The surface energy and mean nearest-neighbour distance of films that contain gallium

For 8 films that contain gallium, the surface energy and mean nearest-neighbour distance were calculated with MACE-MPA-0 in MACE. The values are collected in the following table.

```
crystal,crystal structure,film,surface energy (J/m²),mean nearest-neighbour distance (Å)
GaInN2(010),Pmc2_1,17.7 Å,1.322,2.0092
AlGa4P2N3(11-20),R3m,6.8 Å,0.578,2.0227
LiGaS2(11-20),R3m,3.6 Å,0.035,2.3574
Ga5As3P2(010),Cm,7.9 Å,0.609,2.3972
GaAl3As4(11-20),R3m,6.0 Å,0.636,2.4441
AlGa2As3(100),Imm2,10.2 Å,0.606,2.4595
AlGaInAs3(11-20),P3m1,6.2 Å,0.526,2.4839
LiGa2Pd(110),Heusler,8.8 Å,0.656,2.6196
```

The values in the table reveal no clear connection between surface energy and mean nearest-neighbour distance.